Computed maximum gap near the Fermi level, change in volume per atom and distance to the site's neighbours of arsenic-doped crystals

We calculated maximum gap near the Fermi level, change in volume per atom and distance to the site's neighbours for 19 arsenic-doped crystals with LDA in CP2K 2026.2, and the results are collected in the table below.

```
crystal    crystal structure                                                                defect  max. gap near the Fermi level (eV)  change in volume (%)  mean distance to neighbours (Å)
Ge2Bi2Te5              P-3m1                                            As-doped, cell of 36 atoms                                0.37                  −1.9                           2.8756
Sc2Ge2Te5              P-3m1                                            As-doped, cell of 36 atoms                                0.35                  −1.9                           2.7104
MoTeSe                 P-6m2                                            As-doped, cell of 24 atoms                                0.28                  −1.6                           2.5307
Mo2TeSe3                P3m1  As-doped, −1.5% biaxial strain in the (0001) plane, cell of 54 atoms                                0.42                  −1.0                           2.5279
Mo4Te5S3                  Pm                                            As-doped, cell of 24 atoms                                0.34                  −0.5                           2.5214
Zn2TeSe                  R3m                                            As-doped, cell of 28 atoms                                0.69                  −0.5                           2.3753
Cd3Te2Se                P3m1                                            As-doped, cell of 36 atoms                                0.22                  −0.4                           2.5704
Si2GeC                 I-42d                                            As-doped, cell of 32 atoms                                0.24                  −0.3                           2.3776
Si7Ge                   Amm2                                            As-doped, cell of 32 atoms                                0.32                  −0.3                           2.4056
Si3Ge2                    Cm                                            As-doped, cell of 30 atoms                                0.44                   0.2                           2.4327
GaAlP2                   R3m  As-doped, +4.5% biaxial strain in the (0001) plane, cell of 28 atoms                                0.65                   0.4                           2.4786
CaCd2P2                P-3m1                                            As-doped, cell of 30 atoms                                0.79                   0.7                           2.7995
Na4HgP2                 R-3m                                            As-doped, cell of 28 atoms                                0.77                   0.7                           2.4635
SiGe3                    R3m                                            As-doped, cell of 28 atoms                                0.44                   0.7                           2.4772
GaP              zinc blende                                            As-doped, cell of 32 atoms                                1.41                   0.7                           2.4084
AlGa4P5                  R3m                                            As-doped, cell of 30 atoms                                1.45                   0.7                           2.4074
Ga3In2P5                Imm2                                            As-doped, cell of 30 atoms                                0.94                   0.8                           2.4381
ZnS              zinc blende                                            As-doped, cell of 32 atoms                                1.74                   0.9                           2.3517
Sn2SeO3                 R-3m                                            As-doped, cell of 24 atoms                                0.94                   0.9                           2.6201
```

For maximum gap near the Fermi level, the range runs from 0.22 eV for As-doped Cd3Te2Se up to 1.74 eV for As-doped ZnS. Sorting by change in volume per atom mostly sorts by maximum gap near the Fermi level as well: crystals with a larger change in volume per atom generally show a larger maximum gap near the Fermi level. As-doped Cd3Te2Se and As-doped Ge2Bi2Te5 are a case where it does not hold. As-doped Cd3Te2Se has −0.4 % for change in volume per atom and As-doped Ge2Bi2Te5 has −1.9 %, yet the maximum gap near the Fermi level of As-doped Cd3Te2Se is smaller, at 0.22 eV against 0.37 eV. Taking the 4 crystals that contain gallium as one group, their mean maximum gap near the Fermi level is 1.11 eV, while the rest of the table averages 0.56 eV.